# Crystals of space group C2/m that contain silicon: band gaps from calculation

Listed here are 9 crystals of space group C2/m that contain silicon together with their band gaps, which were obtained from r2SCAN+rVV10 calculations in VASP. Prior to computing the properties, each structure was relaxed with PBE. The column of mean atomic masses is derived from the formulas rather than computed.

| crystal | band gap (eV) | mean atomic mass (u) |
|---|---|---|
| LaTiFe4Si4 | 0.0 | 52 |
| LaZrFe4Si4 | 0.0 | 57 |
| LaHfFe4Si4 | 0.0 | 65 |
| LaTaFe4Si4 | 0.0 | 66 |
| SiGe4 | 0.5 | 64 |
| Si3Ge | 0.7 | 39 |
| ZnSiO3 | 3.2 | 28 |
| Si3GeO8 | 4.3 | 24 |
| Sc2Si2O7 | 4.9 | 23 |

On average, crystals that contain oxygen (3 of them) show a band gap of 4.1 eV, and the others one of 0.2 eV. Crystals with a larger band gap tend to have a lower mean atomic mass. One deviation concerns SiGe4 and LaTiFe4Si4, where the band gap is larger for SiGe4 (0.5 eV, compared with 0.0 eV for LaTiFe4Si4) but the mean atomic mass of SiGe4 (64 u) is higher than that of LaTiFe4Si4 (52 u).